### Calculated band gap and effective electron mass for crystals that contain hafnium

The following table covers 14 crystals that contain hafnium. It shows their calculated band gap and effective electron mass, obtained with PBEsol in CP2K 2026.2. The crystal structures were relaxed beforehand with r2SCAN, a different method from the one used for these values. One column needs no calculation at all. The mean atomic mass comes straight from the chemical formula.

<table>
<tr><th>crystal</th><th>structure</th><th>mean atomic mass (u)</th><th>band gap (eV)</th><th>electron mass (mₑ)</th></tr>
<tr><td>ZrHf2SiO8</td><td>Cmmm</td><td>50.36</td><td>2.52</td><td>0.908</td></tr>
<tr><td>KLaHfO4</td><td>P4/nmm</td><td>60.07</td><td>3.56</td><td>0.893</td></tr>
<tr><td>BaHfTi2O7</td><td>Imma</td><td>47.60</td><td>2.55</td><td>0.809</td></tr>
<tr><td>Hf2N2O</td><td>C2/c</td><td>80.20</td><td>2.09</td><td>0.738</td></tr>
<tr><td>Ba3HfTiO7</td><td>I4mm</td><td>62.53</td><td>1.89</td><td>0.678</td></tr>
<tr><td>HfGe4SnO8</td><td>P2/m</td><td>51.12</td><td>1.42</td><td>0.606</td></tr>
<tr><td>ZrHfSN2</td><td>Cm</td><td>65.96</td><td>0.92</td><td>0.579</td></tr>
<tr><td>Sr3Zr2HfO9</td><td>P4/mmm</td><td>51.19</td><td>3.30</td><td>0.476</td></tr>
<tr><td>SrCaHf2O6</td><td>P4/mmm</td><td>58.07</td><td>3.67</td><td>0.471</td></tr>
<tr><td>Ba3Zr2HfO9</td><td>P4/mmm</td><td>61.13</td><td>3.11</td><td>0.462</td></tr>
<tr><td>HfCdO3</td><td>C2/m</td><td>67.78</td><td>2.48</td><td>0.397</td></tr>
<tr><td>Hf2SiSnO8</td><td>Immm</td><td>52.65</td><td>2.55</td><td>0.374</td></tr>
<tr><td>HfZn2SiO6</td><td>R3</td><td>43.33</td><td>3.36</td><td>0.355</td></tr>
<tr><td>HfCd4SiO8</td><td>P2/m</td><td>56.01</td><td>1.04</td><td>0.205</td></tr>
</table>

The effective electron mass does not follow the mean atomic mass in any obvious way. Neither one rises or falls with the other across the table. ZrHf2SiO8 has the largest effective electron mass in the table, 0.908 mₑ. At the other end, HfCd4SiO8 has the smallest effective electron mass, 0.205 mₑ.